Here you find 6 crystals of three elements, each with its volume per atom, heat capacity at 300 K and Grüneisen parameter. These numbers come from PET-OMAD-S calculations run in UPET.

```
crystal	structure	volume per atom (Å³)	isobaric heat capacity at 300 K (J/(K·mol of atoms))	Grüneisen parameter at 300 K
Al4AsP3	P3m1	21.05	21.14	0.352
CdPdF6	R-3	13.70	20.93	0.352
GeSnPb2	P-4m2	34.80	24.34	0.394
K2HCl	P4/mmm	27.91	22.76	0.680
CdSiAs2	I-42d	23.74	22.89	0.799
TaW2N3	R32	10.29	20.23	1.999
```

Of all crystals here, TaW2N3 comes out with the smallest volume per atom, 10.29 Å³. At the other end is GeSnPb2, with 34.80 Å³. Crystals with a larger volume per atom mostly have a higher heat capacity at 300 K as well. K2HCl and CdSiAs2 go against this tendency. With a volume per atom of 27.91 Å³, K2HCl is above CdSiAs2 (23.74 Å³), while the heat capacity at 300 K of K2HCl, 22.76 J/(K·mol of atoms), is lower than that of CdSiAs2, 22.89 J/(K·mol of atoms).